## Calculation of mean nearest-neighbour distance and density of states near the Fermi level for films with (111) faces

Listed below are the mean nearest-neighbour distance and density of states near the Fermi level of 18 films with (111) faces. All values were calculated at the PBEsol level, with the unnamed plane-wave code used throughout.

\begin{tabular}{lrrrr}
\hline
crystal & crystal structure & film & mean nearest-neighbour distance (Å) & DOS within 0.2 eV of the Fermi level (states/eV per atom) \\
\hline
MnBe3(111) & Cu3Au type & 5.6 Å & 2.20 & 0.7 \\
NiSi2(111) & fluorite & 9.3 Å & 2.31 & 0.3 \\
Co(111) & Fd-3m & 5.6 Å & 2.32 & 1.3 \\
Ni6CuAg(111) & – & 8 Å, Ag at the surface & 2.43 & 1.3 \\
Al2Au(111) & antifluorite & 10.4 Å & 2.57 & 0.5 \\
Ti2Pt3Ir3(111) & – & 9 Å, Ir at the surface & 2.62 & 0.8 \\
Cu2Ru3(111) & – & 11 Å, Cu at the surface & 2.62 & 0.9 \\
TiPt3(111) & Cu3Au type & 9.0 Å & 2.63 & 0.5 \\
W(111) & bcc & 16.4 Å & 2.64 & 0.5 \\
Fe2Co3Pt15(111) & – & 11 Å, Fe at the surface & 2.67 & 1.4 \\
TiGa3(111) & Cu3Au type & 6.8 Å & 2.72 & 0.6 \\
AuSn2(111) & fluorite & 7.7 Å & 2.85 & 0.4 \\
Ag(111) & fcc & 11.7 Å & 2.87 & 0.3 \\
LaCeAl6(111) & – & 10 Å, La at the surface & 2.87 & 1.0 \\
NbCd3(111) & – & 12 Å, Cd at the surface & 2.94 & 1.1 \\
Sn(111) & fcc & 13.9 Å & 3.23 & 0.5 \\
Th2In3Pb3(111) & – & 11 Å, In at the surface & 3.26 & 0.7 \\
AcLaSc2(111) & – & 9 Å, Sc at the surface & 3.38 & 2.0 \\
\hline
\end{tabular}

No clear relation between the density of states near the Fermi level and the mean nearest-neighbour distance is apparent in this table.